**Elemental crystals: volume per atom, transverse speed of sound and elastic constant C11**

For 11 elemental crystals, the table gives the volume per atom, transverse speed of sound and elastic constant C11 as calculated with optB88-vdW using SIESTA.

```
crystal	structure	volume per atom (Å³)	transverse speed of sound (km/s)	C11 (GPa)
C	diamond	5.851	12.125	1017.9
Ni	fcc	10.750	3.269	299.9
Ru	fcc	13.964	3.886	462.4
Ir	fcc	14.673	3.000	525.5
Pt	fcc	15.775	1.500	276.4
Al	fcc	16.885	2.775	91.9
Cd	R-3m	22.303	1.030	50.1
Pm	fcc	33.087	1.710	59.4
Te	Pm-3m	33.603	1.473	109.0
Te	P3_121	34.288	2.012	66.3
La	fcc	35.874	1.541	40.6
```

Crystals with a higher elastic constant C11 tend to have a smaller volume per atom, though not in every case. Compared with Ni, Ir has the higher elastic constant C11 (525.5 GPa against 299.9 GPa) and still the larger volume per atom (14.673 Å³ against 10.750 Å³). At 35.874 Å³, the volume per atom of La is the largest in the table. That of C, at 5.851 Å³, is the smallest.